# Log entry, crystals that contain titanium: Grüneisen parameter and mean nearest-neighbour distance

We ran PBEsol calculations in VASP on 6 crystals that contain titanium and collected their Grüneisen parameter and mean nearest-neighbour distance in the table below.

```
crystal     structure  Grüneisen parameter at 300 K  mean nearest-neighbour distance (Å)
Ti3AlC          Pm-3m                          1.24                                 2.24
Zr3Ti      Cu3Au type                          1.14                                 3.09
TiGaN2         P4/mmm                          2.03                                 2.09
Ba2HfTiO6       Fm-3m                          1.72                                 2.17
TiZn3      Cu3Au type                          1.73                                 2.73
ZrTi3C4         Pm-3m                          1.65                                 2.20
```

Of all the entries, Zr3Ti has the largest mean nearest-neighbour distance, at 3.09 Å, and TiGaN2 has the smallest, at 2.09 Å. If you sort by Grüneisen parameter, you will see the mean nearest-neighbour distance fall as the Grüneisen parameter rises for most of the crystals, though not for every one. An exception to watch for is TiZn3. Its Grüneisen parameter of 1.73 is above the 1.65 of ZrTi3C4, and still its mean nearest-neighbour distance (2.73 Å) is larger than that of ZrTi3C4 (2.20 Å).